We look at 6 films that contain titanium in this table. The density of states near the Fermi level and work function were calculated with BLYP, using VASP. Before these calculations, the structures had been relaxed with PBE.

\begin{tabular}{lrrrr}
\hline
crystal & crystal structure & film & DOS within 0.2 eV of the Fermi level (states/eV per atom) & work function (eV) \\
\hline
Ti2SiGe(110) & P2/m & 9.1 Å & 0.77 & 4.158 \\
TiS(11-20) & WC type & 9.8 Å & 0.82 & 3.441 \\
Ti2N(001) & I4\_1/amd & 4.4 Å & 0.61 & 2.993 \\
TiWSi2(010) & P-6m2 & 7.4 Å & 0.84 & 3.627 \\
TiSi2(001) & Fddd & 10.7 Å & 0.64 & 3.357 \\
TiCu(101) & P4/nmm & 8.3 Å & 1.08 & 3.949 \\
\hline
\end{tabular}

TiCu(101) has the highest density of states near the Fermi level in the table, at 1.08 states/eV per atom. Ti2N(001) has the lowest density of states near the Fermi level, at 0.61 states/eV per atom. Crystals with a larger work function tend to have a higher density of states near the Fermi level as well. Compare Ti2SiGe(110) with TiWSi2(010). The work function is 4.158 eV for Ti2SiGe(110) and 3.627 eV for TiWSi2(010). By the tendency, you would expect the opposite of what we find: the density of states near the Fermi level of Ti2SiGe(110) is lower, 0.77 states/eV per atom against 0.84 states/eV per atom.